**Computed maximum atomic spin moment and maximum gap near the Fermi level of point defects in crystals that contain chlorine**

Below are the maximum atomic spin moment and maximum gap near the Fermi level of 7 point defects in crystals that contain chlorine. All values were calculated with HSE06 using VASP 6.6.1. The crystal structures had been relaxed with PBE+D3(BJ) before these calculations.

```
crystal     crystal structure                                                                  defect  max. spin moment of an atom (μB)  max. gap near the Fermi level (eV)
NbS2Cl2                  C2/m                                       Li interstitial, cell of 31 atoms                              0.08                               1.454
BiTeCl                 P6_3mc                      12.5% Sb, +4.5% biaxial strain in the (0001) plane                              0.27                               0.651
ScCl3                     R-3  Sc vacancy, +1.5% biaxial strain in the (0001) plane, cell of 31 atoms                              0.40                               2.672
Ca2H2BrCl                P4mm                                              Se-doped, cell of 24 atoms                              0.46                               2.821
Al2Se2BrCl               Pmm2     Te-doped, −1.2% biaxial strain in the (001) plane, cell of 24 atoms                              0.48                               1.227
Hf2BrN2Cl                 R3m                              Hf vacancy (site 2 of 2), cell of 23 atoms                              0.55                               1.094
NiCl2                    R-3m                      12.5% Se, −4.5% biaxial strain in the (0001) plane                              1.61                               1.532
```

The largest maximum atomic spin moment in the table belongs to NiCl2 with 12.5% Se (1.61 μB), the smallest to the Li interstitial in NbS2Cl2 (0.08 μB). In these data, maximum atomic spin moment and maximum gap near the Fermi level do not appear to be related in any clear way.